**Crystals of space group Pa-3 that contain selenium: calculated bulk modulus and lattice parameter a**

For 6 crystals of space group Pa-3 that contain selenium, the table shows the bulk modulus and lattice parameter a. These were obtained from PET-OMAD-S calculations in UPET.

| crystal | bulk modulus (GPa) | a (Å) |
|---|---|---|
| OsSe2 | 159.5 | 5.9345 |
| RuSe2 | 144.0 | 5.9138 |
| NiSe2 | 104.0 | 5.8294 |
| ZnSe2 | 62.8 | 6.2389 |
| CdSe2 | 53.9 | 6.6086 |
| HgSe2 | 49.7 | 6.6932 |

The lattice parameter a of HgSe2 is 6.6932 Å, the largest in the table. The lattice parameter a of NiSe2 is 5.8294 Å, the smallest. Crystals with a larger lattice parameter a mostly have a lower bulk modulus. There are exceptions. Compare OsSe2 with NiSe2. The lattice parameter a is larger for OsSe2 (5.9345 Å) than for NiSe2 (5.8294 Å). Still, the bulk modulus of OsSe2 is higher, at 159.5 GPa against 104.0 GPa. Along ZnSe2 6.2389 Å, CdSe2 6.6086 Å, HgSe2 6.6932 Å, one element is replaced by the next one down its group. Each step raises the lattice parameter a.